Below are the volume per atom, minimum direct gap and density of 15 crystals of space group R-3m, as calculated using r2SCAN+rVV10 in the unnamed code.

| crystal | volume per atom (Å³) | minimum direct gap (eV) | density (g/cm³) |
|---|---|---|---|
| Sc2PbTe4 | 31.3 | 1.2 | 6.1 |
| Tl2O | 22.6 | 0.9 | 10.4 |
| Y2GeI2 | 32.5 | 0.8 | 5.2 |
| PbAs2Te2O2 | 21.1 | 0.8 | 7.2 |
| Cu3AgO2 | 13.9 | 1.0 | 6.6 |
| Sc2TeSe2 | 26.3 | 1.7 | 4.7 |
| Mg3ZnO4 | 9.3 | 4.2 | 4.5 |
| SnBiSbTe4 | 33.4 | 0.5 | 6.8 |
| Bi2Te2S | 31.8 | 0.6 | 7.4 |
| Sb2TeSe2 | 28.9 | 0.6 | 6.1 |
| Sc2Te2Se | 27.5 | 1.3 | 5.1 |
| NaCoO2 | 9.2 | 1.9 | 5.1 |
| Pb5Te3Se2 | 32.0 | 0.8 | 8.2 |
| Bi2TeSe2 | 30.8 | 1.0 | 7.6 |
| SnI2 | 40.7 | 2.0 | 5.1 |

Mg3ZnO4 shows the largest minimum direct gap in the table, at 4.2 eV, whilst SnBiSbTe4 shows the smallest, at 0.5 eV. The data suggest that the density is generally lower for crystals with a larger minimum direct gap. This does not hold for every pair. Bi2TeSe2 has the larger minimum direct gap (1.0 eV against 0.6 eV for Sb2TeSe2), yet its density is higher: 7.6 g/cm³ against 6.1 g/cm³. For the 9 entries that contain tellurium, the mean minimum direct gap is 0.9 eV. The remaining entries have a mean of 1.8 eV.